**Computed density of states near the Fermi level, elastic constant C11, elastic constant C12 and lattice parameter a of crystals with the half-Heusler structure**

The table lists 8 crystals with the half-Heusler structure. For each one it gives the density of states near the Fermi level, elastic constant C11, elastic constant C12 and lattice parameter a. All values were calculated with PBEsol in VASP.

```
crystal  DOS within 0.2 eV of the Fermi level (states/eV per atom)  C11 (GPa)  C12 (GPa)  a (Å)
HfCoSi                                                        1.45     265.41     116.56   5.72
VNiP                                                          0.88     221.56     159.01   5.38
AlGaCo                                                        0.64     191.23      97.30   5.59
ZnAlCo                                                        0.54     173.96      93.93   5.57
LuPtBi                                                        0.07     161.70      75.20   6.58
FeNiSb                                                        1.88     152.85     114.82   5.76
InPtSn                                                        0.31     150.87      84.41   6.40
YGaPb                                                         0.74      59.46      44.04   6.82
```

As a rule, the density of states near the Fermi level goes up with the elastic constant C12. It is a tendency, not a law. Not every crystal fits. VNiP has a higher elastic constant C12 than FeNiSb, 159.01 GPa against 114.82 GPa. Yet its density of states near the Fermi level is lower, 0.88 states/eV per atom against 1.88 states/eV per atom. ZnAlCo and YGaPb also go against the trend. ZnAlCo has the higher elastic constant C12, 93.93 GPa against 44.04 GPa. Yet its density of states near the Fermi level is lower, at 0.54 states/eV per atom against 0.74 states/eV per atom. At the top for density of states near the Fermi level stands FeNiSb, with 1.88 states/eV per atom. At the bottom stands LuPtBi, with 0.07 states/eV per atom.